Values: maximum atomic spin moments of 11 crystals of three elements, obtained from PBEsol calculations run in CP2K. Each structure was first relaxed with r2SCAN. The column of mean atomic mass is taken from the formula alone.

| crystal | mean atomic mass (u) | max. spin moment of an atom (μB) |
|---|---|---|
| MnSiO3 (R-3) | 26.2 | 4.74 |
| NaFeO2 (R-3m) | 27.7 | 4.17 |
| RbV2O5 (Pmmn) | 33.4 | 0.61 |
| CaRhO3 (Cmcm) | 38.2 | 0.00 |
| Mn3TeO6 (R-3) | 38.8 | 4.94 |
| MoSnO4 (I4_1md) | 46.4 | 0.00 |
| SrRuO3 (Pnma) | 47.3 | 0.00 |
| TaVO4 (Pmn2_1) | 49.3 | 2.16 |
| NiWO4 (P2/c) | 51.1 | 1.55 |
| Al4FeOs (Pmc2_1) | 59.0 | 0.53 |
| BaMnSb2 (I4/mmm) | 108.9 | 4.33 |

Sorting by maximum atomic spin moment gives no clear order in mean atomic mass.